VASP 6.6.1 calculations with PBE give the basal-plane product of resistivity and mean free path and density of the 8 crystals that contain cobalt listed here.

```
crystal   structure  basal-plane product of resistivity and mean free path (×10⁻¹⁶ Ω m²)  density (g/cm³)
CoRu2     CdI2 type                                                                3.703            11.16
CoPd         P4/mmm                                                                6.535            10.33
Co3Pd         P-6m2                                                                6.964             9.66
Co2Cu2Ag        R3m                                                                6.772             9.10
Co2Cu        I4/mmm                                                                5.309             8.90
FeCo2Ni        P3m1                                                                7.131             8.73
Al3CoRh2      P-3m1                                                               17.117             7.39
TiAl2Co      P4/mmm                                                                9.846             4.81
```

Among these crystals, CoRu2 shows the highest density and TiAl2Co the lowest, with 11.16 g/cm³ and 4.81 g/cm³. Basal-plane product of resistivity and mean free path and density tend to move in opposite directions across the table. One departure: Co3Pd exceeds Co2Cu in basal-plane product of resistivity and mean free path (6.964 ×10⁻¹⁶ Ω m² against 5.309 ×10⁻¹⁶ Ω m²), while its density of 9.66 g/cm³ is higher than the 8.90 g/cm³ of Co2Cu.